The table below lists the minimum direct gaps of 10 crystals of two elements, as calculated with HLE16 in VASP. These calculations start from structures relaxed in a preceding step with HSE06. Unlike the other columns, the mean atomic mass comes from the formula of each crystal rather than from the calculations.

```
crystal           minimum direct gap (eV)  mean atomic mass (u)
HfO2 (Pca2_1)                        4.57                  70.2
BaO (NiAs type)                      3.87                  76.7
HfO2 (Pnma)                          3.71                  70.2
ZnS (P6_3mc)                         3.66                  48.7
BeSe (NiAs type)                     2.98                  44.0
In2O3 (R-3c)                         2.37                  55.5
SnS2 (Fd-3m)                         1.96                  60.9
BiO2 (C2/c)                          1.35                  80.3
InP (wurtzite)                       1.26                  72.9
SiGe (P3m1)                          1.14                  50.4
```

Within this set of crystals, the mean atomic mass does not depend on the minimum direct gap in any evident manner. The largest minimum direct gap in this set belongs to HfO2 (Pca2_1) (4.57 eV), and the smallest minimum direct gap belongs to SiGe (1.14 eV).